Elastic constant C12, maximum zone-centre phonon frequency without LO shift and elastic constant C44 of crystals of space group P-6m2

Calculated elastic constant C12, maximum zone-centre phonon frequency without LO shift and elastic constant C44 of 8 crystals of space group P-6m2 (PET-OMAD-S, UPET).

| crystal | C12 (GPa) | max. phonon at Γ, no LO shift (cm⁻¹) | C44 (GPa) |
|---|---|---|---|
| Pd2TeSe | 115.18 | 189.8 | 9.58 |
| ScAl2Sb3 | 51.02 | 263.1 | 26.53 |
| BaAlSi | 30.58 | 403.8 | 35.10 |
| Zr4AlCdC2 | 67.03 | 576.2 | 44.47 |
| W3MoN4 | 220.38 | 537.9 | 82.35 |
| VWN2 | 190.74 | 595.1 | 184.43 |
| Ta2Nb2VN5 | 173.92 | 623.8 | 188.28 |
| TaW2CN2 | 211.59 | 685.4 | 207.02 |

Where the elastic constant C44 is higher, the elastic constant C12 is mostly higher as well. The trend does not hold for BaAlSi and Pd2TeSe. BaAlSi has the higher elastic constant C44, 35.10 GPa against 9.58 GPa, but its elastic constant C12 is lower, 30.58 GPa against 115.18 GPa. The mean elastic constant C12 is 199.16 GPa among the 4 crystals that contain nitrogen and 65.95 GPa among the others.